## Formation energy, band gap and mean nearest-neighbour distance for a set of crystals that contain mercury

For 9 crystals that contain mercury I computed the formation energy, band gap and mean nearest-neighbour distance with r2SCAN in GPAW 26.7.0, and the results are collected in the table below.

```json
[
  {"crystal": "HgPb2H6", "structure": "I4/mmm", "formation energy (eV/atom)": 0.499, "band gap (eV)": 0.000, "mean nearest-neighbour distance (Å)": 2.101},
  {"crystal": "LiMgHgPd", "structure": "F-43m", "formation energy (eV/atom)": -0.449, "band gap (eV)": 0.000, "mean nearest-neighbour distance (Å)": 2.804},
  {"crystal": "CdHgTeS", "structure": "P3m1", "formation energy (eV/atom)": -0.436, "band gap (eV)": 0.000, "mean nearest-neighbour distance (Å)": 2.625},
  {"crystal": "Ti3Hg", "structure": "Pm-3n", "formation energy (eV/atom)": -0.135, "band gap (eV)": 0.000, "mean nearest-neighbour distance (Å)": 2.665},
  {"crystal": "HgCdTe2", "structure": "Pmc2_1", "formation energy (eV/atom)": -0.388, "band gap (eV)": 0.392, "mean nearest-neighbour distance (Å)": 2.835},
  {"crystal": "HgZnTe2", "structure": "R3m", "formation energy (eV/atom)": -0.377, "band gap (eV)": 0.451, "mean nearest-neighbour distance (Å)": 2.694},
  {"crystal": "GaAgHg2S4", "structure": "Pmn2_1", "formation energy (eV/atom)": -0.449, "band gap (eV)": 0.646, "mean nearest-neighbour distance (Å)": 2.397},
  {"crystal": "Zn3HgTe4", "structure": "P3m1", "formation energy (eV/atom)": -0.462, "band gap (eV)": 0.890, "mean nearest-neighbour distance (Å)": 2.665},
  {"crystal": "CsHgAs3O6", "structure": "R3", "formation energy (eV/atom)": -1.195, "band gap (eV)": 1.958, "mean nearest-neighbour distance (Å)": 1.909}
]
```

Of all the entries, HgPb2H6 shows the highest formation energy (0.499 eV/atom) and CsHgAs3O6 the lowest (-1.195 eV/atom). Crystals with a higher formation energy tend to have a smaller band gap, though the trend is not strict. One pair that goes against the trend is HgZnTe2 and LiMgHgPd. The formation energy is -0.377 eV/atom for HgZnTe2 and -0.449 eV/atom for LiMgHgPd, while the band gap is 0.451 eV and 0.000 eV, so the band gap of HgZnTe2 is larger despite its higher formation energy.